# Calculated lattice parameter a and Poisson's ratio of crystals with the Heusler structure

vdW-DF-cx calculations in SIESTA give the lattice parameter a and Poisson's ratio of the 11 crystals with the Heusler structure listed here.

```
crystal	a (Å)	Poisson's ratio
Cd2AgAu	6.6470	0.3876
LiIn2Pt	6.5896	0.3474
LuTlCu2	6.5139	0.3155
LiIn2Ir	6.5100	0.3430
LiIn2Rh	6.4888	0.3212
NaLi2As	6.4794	0.2071
LiLuCu2	6.3773	0.4187
NaLi2P	6.3067	0.1974
Zn2AgAu	6.2620	0.3773
Li2AgAu	6.2192	0.3242
Ni2AgSn	6.1476	0.3881
```

LiLuCu2 has the highest Poisson's ratio, 0.4187, and NaLi2P the lowest, 0.1974. Across this table, lattice parameter a and Poisson's ratio are not clearly related. The 4 crystals that contain silver have a mean Poisson's ratio of 0.3693, the others one of 0.3072.